### Crystals that contain tellurium compared by density and mean nearest-neighbour distance

The table lists the density and mean nearest-neighbour distance of 13 crystals that contain tellurium, calculated with PET-MAD-S 1.6 in UPET. Unlike the other columns, the mean atomic mass is fixed by the formula.

```
crystal      structure  mean atomic mass (u)  density (g/cm³)  mean nearest-neighbour distance (Å)
Ag3Te2C3SN3         Cm                  57.4              3.5                               1.6227
Ca2TeSe         P4/nmm                  71.7              4.0                               2.9776
NaAsTeSe           R3m                  76.1              4.9                               2.8478
Zn4Te2SeS           Cm                  78.5              5.3                               2.4476
Ge6Te2Se3S        C2/m                  80.0              5.6                               2.7550
Zn5SnTeSe5        P3m1                  80.7              5.2                               2.4961
GaTe         NiAs type                  98.7              6.5                               2.9415
Mg2ZnHgTe4         R3m                 103.1              5.2                               2.7497
In2Ag2Te3S          C2                 107.5              5.7                               2.6300
MgZnCdHgTe4       Aem2                 114.1              5.7                               2.7155
MgHgTe2         P4/mmm                 120.0              7.2                               3.0168
GeBiTe2           P2/m                 134.2              7.2                               3.1243
ZnSn2Pb2Te5       P4mm                 135.5              7.2                               3.0054
```

The density hardly separates Ge6Te2Se3S (5.6 g/cm³) from MgZnCdHgTe4 (5.7 g/cm³), but the mean atomic mass does: 80.0 u against 114.1 u. In most pairs of crystals, the one with the higher density also has the higher mean atomic mass. Compare Ge6Te2Se3S and Mg2ZnHgTe4: the density is 5.6 g/cm³ against 5.2 g/cm³, so higher for Ge6Te2Se3S, but the mean atomic mass of Ge6Te2Se3S, 80.0 u, is lower than the 103.1 u of Mg2ZnHgTe4. Volume per atom is 32.8 Å³ for Mg2ZnHgTe4 and 23.7 Å³ for Ge6Te2Se3S. This difference is why Mg2ZnHgTe4 is less dense despite its heavier atoms. The 5 crystals that contain selenium average 5.0 g/cm³ in density, the others 6.0 g/cm³.